### Table of density of states near the Fermi level and Fermi velocity across crystals of three elements

Using WC in FLEUR, we computed the density of states near the Fermi level and Fermi velocity of 13 crystals of three elements. The table summarizes what came out. Before these calculations, all structures had been relaxed with PBEsol.

```
crystal                DOS within 0.2 eV of the Fermi level (states/eV per atom)  mean Fermi velocity (×10⁵ m/s)
Co2RhIr (Cm)                                                                1.44                            3.08
TiWC2 (P-6m2)                                                               0.67                            2.66
ZnCo2Ge (Heusler)                                                           0.66                            2.57
ScNi2Sn (Heusler)                                                           0.64                            3.77
NiCu2Pt (C2/m)                                                              0.61                            4.58
NbZn2Fe (P4/mmm)                                                            0.55                            4.15
TiCrC2 (R-3m)                                                               0.48                            2.91
LiPd2Si (Heusler)                                                           0.42                            7.63
InCu2Au (F-43m)                                                             0.27                           12.69
InBSb2 (P3m1)                                                               0.26                            4.93
LiMoO2 (R-3m)                                                               0.25                            6.75
MgAgSb (half-Heusler)                                                       0.16                            7.15
Si2GeC (Pmm2)                                                               0.15                            4.99
```

The Fermi velocity spans a range from 2.57 ×10⁵ m/s for ZnCo2Ge up to 12.69 ×10⁵ m/s for InCu2Au. The table shows an inverse tendency between density of states near the Fermi level and Fermi velocity. A higher density of states near the Fermi level mostly comes with a lower Fermi velocity. A counterexample: InCu2Au (density of states near the Fermi level 0.27 states/eV per atom, Fermi velocity 12.69 ×10⁵ m/s) and Si2GeC (density of states near the Fermi level 0.15 states/eV per atom, Fermi velocity 4.99 ×10⁵ m/s). The density of states near the Fermi level of InCu2Au is higher, yet its Fermi velocity is higher.